# Calculated electron affinity, ionisation energy and minimum direct gap of films that contain zirconium

This table holds 13 films that contain zirconium. Its columns give the electron affinity, ionisation energy and minimum direct gap. All values came from HSE06@PBE calculations in GPAW 26.7.0. The crystal structures had been relaxed with PBEsol before these calculations.

| crystal | crystal structure | film | electron affinity (eV) | ionisation energy (eV) | minimum direct gap (eV) |
|---|---|---|---|---|---|
| Zr3Sn3Te2S10(110) | – | 8 Å, Te at the surface | 4.97 | 6.06 | 1.085 |
| Zr3Si3Se4O8(001) | – | 8 Å, Se at the surface | 3.78 | 5.02 | 1.782 |
| CaZrS3(010) | Pnma | 3.7 Å | 3.44 | 6.86 | 3.463 |
| Ba2ZrS4(100) | I4/mmm | 7.4 Å | 2.89 | 4.91 | 2.171 |
| ZrSiO4(100) | I-4m2 | 7.4 Å | 2.17 | 7.08 | 5.348 |
| ZrGeO4(100) | C2/m | 5.6 Å | 2.56 | 7.88 | 5.393 |
| BaZrS3(11-20) | P3m1 | 6.7 Å | 3.13 | 6.01 | 2.968 |
| ZrSe2(100) | Pca2_1 | 6.7 Å | 2.86 | 4.50 | 1.732 |
| Li2ZrN2(10-11) | P-3m1 | 10.0 Å | 1.81 | 4.24 | 2.578 |
| Cs2ZrI6(111) | Fm-3m | 6.7 Å | 3.05 | 6.28 | 3.266 |
| Ba2ZrO4(001) | I4/mmm | 13.4 Å | 0.83 | 5.00 | 4.344 |
| ZrGeTe4(110) | Cmc2_1 | 11.5 Å | 3.86 | 4.96 | 1.116 |
| BaLa2ZrO6(001) | P2_1/c | 6.0 Å | 1.63 | 5.88 | 4.307 |

Of all the crystals, Zr3Sn3Te2S10(110) reached the largest electron affinity: 4.97 eV. Ba2ZrO4(001) had the smallest electron affinity: 0.83 eV. Electron affinity and minimum direct gap tended to move in opposite directions. A larger electron affinity usually came with a smaller minimum direct gap.

Compare CaZrS3(010) with ZrSe2(100). The electron affinity of CaZrS3(010) was 3.44 eV, that of ZrSe2(100) was 2.86 eV. The minimum direct gap came to 3.463 eV and 1.732 eV. So the minimum direct gap of CaZrS3(010) was larger, against the tendency. The 4 crystals that contain sulfur had a mean electron affinity of 3.61 eV. The others averaged 2.51 eV.